Crystals of space group R3: elastic constant C13 and elastic constant C44

This table gives elastic constant C13 and elastic constant C44 for 11 crystals of space group R3. They were computed in the unnamed code at the PBEsol level.

| crystal | C13 (GPa) | C44 (GPa) |
|---|---|---|
| Sc2FeCoO6 | 143.3 | 91 |
| Co4SiGe3 | 123.9 | 89 |
| Cd2GeSnO6 | 108.7 | 77 |
| LuAlIn2O6 | 106.2 | 72 |
| Mg2HfSiO6 | 74.2 | 84 |
| Li4TaV2BiO12 | 59.4 | 41 |
| LiTa2AgSe6 | 46.1 | 15 |
| NaLiTa2O6 | 25.1 | 22 |
| PbSb2O6 | 21.2 | 32 |
| GeSb2O6 | 15.4 | 34 |
| SnSb2O6 | 2.7 | 27 |

Where the elastic constant C44 is higher, the elastic constant C13 is mostly higher too. GeSb2O6 and LiTa2AgSe6 go against this tendency. The elastic constant C44 of GeSb2O6 is higher (34 GPa against 15 GPa), yet its elastic constant C13 is lower: 15.4 GPa against 46.1 GPa.

The mean elastic constant C13 is 13.1 GPa for the 3 crystals that contain antimony and 85.9 GPa for the others. The highest elastic constant C13 in the table belongs to Sc2FeCoO6, at 143.3 GPa, and the lowest to SnSb2O6, at 2.7 GPa. In GeSb2O6 15.4 GPa, SnSb2O6 2.7 GPa, PbSb2O6 21.2 GPa, only one element changes, down its group, and the elastic constant C13 rises at some steps and falls at others.